**Calculated values: Grüneisen parameter, heat capacity at 300 K, Young's modulus and density of states near the Fermi level of crystals that contain rhodium**

Listed here are the Grüneisen parameter, heat capacity at 300 K, Young's modulus and density of states near the Fermi level of 7 crystals that contain rhodium. Each value was computed with PBEsol in VASP.

\begin{tabular}{lrrrrr}
\hline
crystal & structure & Grüneisen parameter at 300 K & isobaric heat capacity at 300 K (J/(K·mol of atoms)) & Young's modulus (GPa) & DOS within 0.2 eV of the Fermi level (states/eV per atom) \\
\hline
SrRh2Ge2 & I4/mmm & 1.469 & 24 & 154.13 & 0.31 \\
CaRh2Si2 & I4/mmm & 1.480 & 23 & 205.24 & 0.32 \\
RhSn & NiAs type & 1.332 & 24 & 124.34 & 0.37 \\
LiGa2Rh & Heusler & 1.917 & 23 & 113.69 & 0.38 \\
LuRh2 & cubic Laves & 1.979 & 25 & 210.08 & 0.58 \\
RhO2 & rutile & 1.008 & 18 & 268.40 & 0.59 \\
VRh & P4/mmm & 2.289 & 25 & 285.29 & 1.08 \\
\hline
\end{tabular}

VRh has the highest density of states near the Fermi level in the table, 1.08 states/eV per atom. SrRh2Ge2 has the lowest density of states near the Fermi level, 0.31 states/eV per atom. In general, the higher the Young's modulus, the higher the density of states near the Fermi level. SrRh2Ge2 and LiGa2Rh go against this. The Young's modulus of SrRh2Ge2 is higher, 154.13 GPa against 113.69 GPa. Yet its density of states near the Fermi level is lower, 0.31 states/eV per atom against 0.38 states/eV per atom.